Computed band gap and effective hole mass across crystals that contain oxygen

Calculations with the unnamed code at the r2SCAN+D3(BJ) level have now been completed for 12 crystals that contain oxygen, and the table gives their band gap and effective hole mass. The crystal structures used here had been relaxed beforehand with r2SCAN.

| crystal | structure | band gap (eV) | hole mass (mₑ) |
|---|---|---|---|
| La3Ge2N3O4 | I-4m2 | 0.930 | 1.078 |
| Th4Se3SO4 | I4mm | 1.306 | 0.387 |
| LiNbO3 | R3c | 4.003 | 1.937 |
| Th4SeS3O4 | I4mm | 1.458 | 0.427 |
| La3Si2N3O4 | I-4m2 | 1.441 | 1.061 |
| MgSc2GeO6 | P2_1/c | 5.018 | 1.298 |
| La3Ti2N3O4 | I-4m2 | 1.390 | 0.627 |
| Lu2SO2 | Ima2 | 2.720 | 1.721 |
| KScHf2O6 | Amm2 | 4.002 | 1.815 |
| Bi4AsIO4 | C2/m | 0.549 | 0.217 |
| ZrGeO4 | Pmn2_1 | 2.660 | 1.815 |
| SiGe2SnO8 | C2 | 3.665 | 3.156 |

With some exceptions, the crystals whose effective hole mass is larger also show a larger band gap. For La3Ge2N3O4 and Th4SeS3O4, things go the other way: La3Ge2N3O4 leads in effective hole mass with 1.078 mₑ against 0.427 mₑ, but its band gap is smaller, at 0.930 eV compared with 1.458 eV.